For each of 7 films with (110) faces, the table gives the ionisation energy, band gap and electron affinity as calculated with PBEsol+D3(BJ) in PySCF. Each structure had first been relaxed with PBE.

| crystal | crystal structure | film | ionisation energy (eV) | band gap (eV) | electron affinity (eV) |
|---|---|---|---|---|---|
| InAgSe2(110) | I-42d | 8.8 Å | 5.643 | 0.963 | 4.68 |
| Cd2TeS(110) | – | 9 Å, S at the surface | 5.524 | 0.863 | 4.66 |
| Cd2TeSe(110) | – | 9 Å, Se at the surface | 5.512 | 1.043 | 4.47 |
| AlSb(110) | zinc blende | 13.2 Å | 4.841 | 0.603 | 4.24 |
| InP(110) | zinc blende | 4.2 Å | 5.475 | 1.798 | 3.68 |
| CdTe(110) | – | 9 Å, Te at the surface | 4.850 | 1.390 | 3.46 |
| KBH4(110) | F-43m | 9.4 Å | 6.492 | 5.341 | 1.15 |

There is a general tendency for a larger band gap to be accompanied by a smaller electron affinity. InAgSe2(110) is an exception: its band gap is larger than that of AlSb(110) (0.963 eV against 0.603 eV), yet its electron affinity is larger (4.68 eV against 4.24 eV). At 5.341 eV, the band gap of KBH4(110) is the largest in the table. The band gap of AlSb(110), at 0.603 eV, is the smallest.